### Results for films that contain magnesium: ionisation energy and band gap

The table lists ionisation energy and band gap for 11 films that contain magnesium, calculated with r2SCAN+D3(BJ)-ATM in the unnamed code.

| crystal | crystal structure | film | ionisation energy (eV) | band gap (eV) |
|---|---|---|---|---|
| Mg4VO5(001) | I4/m | 4.2 Å | 1.899 | 0.266 |
| MgZnO2(11-20) | R-3m | 6.0 Å | 5.034 | 1.388 |
| MgGeN2(100) | Pna2_1 | 5.5 Å | 5.081 | 1.872 |
| MgZn2O3(11-20) | P3m1 | 9.8 Å | 5.769 | 2.103 |
| Mg4Zn3O7(100) | C2/m | 9.5 Å | 4.419 | 2.157 |
| Mg3Cd2O5(010) | Immm | 6.7 Å | 5.211 | 2.200 |
| MgSnO3(11-20) | R-3 | 5.3 Å | 7.115 | 2.642 |
| Mg3Zn2O5(110) | I4/mmm | 4.2 Å | 5.144 | 2.729 |
| Mg2ZnCd2S5(100) | Imm2 | 4.0 Å | 6.335 | 2.990 |
| Li2MgZrO4(100) | I-4m2 | 6.3 Å | 5.311 | 3.421 |
| MgH2(100) | rutile | 15.6 Å | 6.379 | 3.901 |

The band gap and the ionisation energy tend to rise together, with some exceptions. Mg3Zn2O5(110) and MgZn2O3(11-20) run against this: Mg3Zn2O5(110) has the larger band gap (2.729 eV against 2.103 eV), yet its ionisation energy is lower, 5.144 eV against 5.769 eV. Li2MgZrO4(100) against MgSnO3(11-20) breaks the tendency too. The band gap of Li2MgZrO4(100) is larger (3.421 eV vs. 2.642 eV), but its ionisation energy, 5.311 eV, is lower than the 7.115 eV of MgSnO3(11-20). Of all entries, MgSnO3(11-20) has the highest ionisation energy at 7.115 eV, while Mg4VO5(001) has the lowest at 1.899 eV.